This table holds calculated values for 15 crystals that contain selenium. It gives their density and mean nearest-neighbour distance. Stillinger-Weber in LAMMPS was used. The column for mean atomic mass follows directly from each formula.

| crystal | structure | density (g/cm³) | mean atomic mass (u) | mean nearest-neighbour distance (Å) |
|---|---|---|---|---|
| Hg8Te7Se | Pmm2 | 8.11 | 161.1 | 2.756 |
| Cd4Te3Se | Pm | 5.85 | 113.9 | 2.716 |
| Cd3TeSe2 | P6_3mc | 5.81 | 103.8 | 2.646 |
| CdHg4Se5 | Imm2 | 7.75 | 131.0 | 2.629 |
| Cd4Hg2Se5S | P3m1 | 6.47 | 106.5 | 2.598 |
| Cd4HgSe4S | R3m | 6.10 | 99.8 | 2.591 |
| Zn4CdTe3Se2 | Cm | 5.64 | 91.5 | 2.556 |
| Cd5SeS4 | I-4m2 | 5.03 | 76.9 | 2.539 |
| Zn2Cd2TeSe2S | R3m | 5.43 | 84.1 | 2.507 |
| Zn8Te5Se2S | Pm | 5.42 | 84.4 | 2.504 |
| ZnCd5SeS5 | P3m1 | 4.91 | 72.2 | 2.503 |
| Zn4Cd6Te3SeS6 | P1 | 5.19 | 79.5 | 2.478 |
| Zn3HgSe4 | Pm | 6.16 | 89.1 | 2.471 |
| Zn6Te2Se3S | P3m1 | 5.22 | 76.4 | 2.469 |
| ZnHg3SeS3 | Pm | 7.13 | 105.3 | 2.461 |

- The mean nearest-neighbour distance ranges from 2.461 Å for ZnHg3SeS3 to 2.756 Å for Hg8Te7Se.
- Crystals with a larger mean nearest-neighbour distance mostly have a higher mean atomic mass.
- Cd5SeS4 is an exception. Its mean nearest-neighbour distance is larger than that of ZnHg3SeS3 (2.539 Å against 2.461 Å). But its mean atomic mass is lower: 76.9 u against 105.3 u.